### Crystals of space group Cm: minimum direct gaps

For 11 crystals of space group Cm, the minimum direct gaps were calculated with HSE06@PBE in GPAW and are given in the table. Relaxation of the structures was done first, with PBEsol. No calculation lies behind the mean atomic mass. The formula fixes it.

```
crystal,mean atomic mass (u),minimum direct gap (eV)
GaB4P5,27,1.33
Al3Ga3P2N4,34,3.50
Zn3CdO4,47,1.94
TaNbO5,51,4.75
AlGa4As4P,64,1.81
Al2Ga3As5,64,1.71
Ga5InAs6,76,0.95
CdHgS2,94,1.17
AlGaTe3,96,1.07
Cd7HgSe8,101,1.22
Sn2Pb4Te3Se3,140,0.43
```

As a rule, a higher mean atomic mass goes with a smaller minimum direct gap, though not in every case. TaNbO5 goes against this: its mean atomic mass is higher than that of GaB4P5 (51 u against 27 u), yet its minimum direct gap is larger (4.75 eV against 1.33 eV). The largest minimum direct gap in the table belongs to TaNbO5 (4.75 eV), the smallest to Sn2Pb4Te3Se3 (0.43 eV).